The table lists maximum atomic spin moment and maximum gap near the Fermi level for 10 point defects in crystals that contain oxygen. We compute every value with PBEsol+U, running VASP. We don't relax the structures in these runs. That step uses r2SCAN, a different method, and happens first.

```
crystal,crystal structure,defect,max. spin moment of an atom (μB),max. gap near the Fermi level (eV)
TiO2,I4_1/amd,"La-doped, cell of 30 atoms",0.16,2.51
HfTi2GeO8,P3,4.17% N,0.53,2.99
YGaO3,P6_3cm,"Zn-doped, cell of 30 atoms",0.14,2.99
CaWO4,I4_1/a,"Nb-doped, cell of 24 atoms",0.14,3.80
Li4Nb3Mn3Te2O16,Cm,"Li vacancy (site 2 of 4), cell of 27 atoms",4.60,1.02
HfTi2VO8,Pm,"O vacancy (site 8 of 8), cell of 23 atoms",1.00,1.29
BiVO4,I4_1/amd,"W-doped, cell of 36 atoms",0.50,2.36
SrTiO3,I4/mcm,"Mn-doped, cell of 40 atoms",2.96,1.34
HfW2O8,P-3m1,"Ta-doped, cell of 33 atoms",0.47,3.63
LiTaO3,R3c,"Zn-doped, cell of 40 atoms",0.63,2.98
```

When the maximum atomic spin moment goes up, the maximum gap near the Fermi level mostly goes down. Not every pair follows it. HfTi2GeO8 with 4.17% N has a maximum atomic spin moment of 0.53 μB and La-doped TiO2 one of 0.16 μB, but the maximum gap near the Fermi level of HfTi2GeO8 with 4.17% N is 2.99 eV, which is larger than the 2.51 eV of La-doped TiO2.